We calculate the degree of spin polarisation near the Fermi level and density of states near the Fermi level of 10 crystals of three elements with MS2 in VASP and collect the values in the table below. We take the crystal structures from an earlier relaxation with PBEsol. The formula alone fixes the mean atomic mass, so it is not a calculated result.

```
crystal	structure	mean atomic mass (u)	degree of spin polarisation (%)	DOS within 0.2 eV of the Fermi level (states/eV per atom)
InCoAu2	P3m1	141.9	38.2	0.41
Co3Au3Sn2	P-6m2	125.6	39.1	0.55
CeAu2Si2	I4/mmm	118.0	73.5	0.97
Fe5Co3Pt2	P4/mmm	84.6	46.5	0.55
FeMoB	P-62m	54.2	14.1	0.36
NiGe3S4	Pmmm	50.6	34.6	0.25
TiTaO4	Cmmm	48.8	63.9	0.45
BaFeO3	cubic perovskite	48.2	22.7	0.22
VFeB	P-62m	39.2	63.6	0.50
SrFeO3	cubic perovskite	38.3	30.4	0.21
```

FeMoB shows the lowest degree of spin polarisation near the Fermi level, 14.1 %, and CeAu2Si2 the highest, 73.5 %. The table shows a tendency for the degree of spin polarisation near the Fermi level to increase with the density of states near the Fermi level. Co3Au3Sn2 and TiTaO4 go against this tendency: Co3Au3Sn2 has the higher density of states near the Fermi level (0.55 states/eV per atom against 0.45 states/eV per atom), yet its degree of spin polarisation near the Fermi level is lower (39.1 % against 63.9 %).